### Survey of surface energy and density of states near the Fermi level across films that contain nickel

This table gives the surface energy and density of states near the Fermi level of 8 films that contain nickel. The values are results of calculations with PBEsol in the unnamed plane-wave code.

| crystal | crystal structure | film | surface energy (J/m²) | DOS within 0.2 eV of the Fermi level (states/eV per atom) |
|---|---|---|---|---|
| NiPdSi2(010) | Pmn2_1 | 16.1 Å | 1.9 | 0.387 |
| GaNiPdAs(100) | Pmn2_1 | 7.0 Å | 1.4 | 0.504 |
| KNi2Se2(100) | I4/mmm | 7.7 Å | 0.4 | 1.008 |
| NiPtSi(100) | I-4m2 | 5.8 Å | 1.7 | 0.298 |
| LuNi4P2(001) | P4_2/mnm | 7.1 Å | 2.2 | 0.863 |
| NiPtGe2(010) | P2_1/c | 11.9 Å | 1.2 | 0.354 |
| NiCu5(100) | C2/m | 12.2 Å | 1.7 | 0.479 |
| NiW(110) | P4/mmm | 7.5 Å | 3.0 | 0.922 |

In this table, the density of states near the Fermi level and the surface energy show no clear relation. The density of states near the Fermi level spans a range from 0.298 states/eV per atom for NiPtSi(100) to 1.008 states/eV per atom for KNi2Se2(100).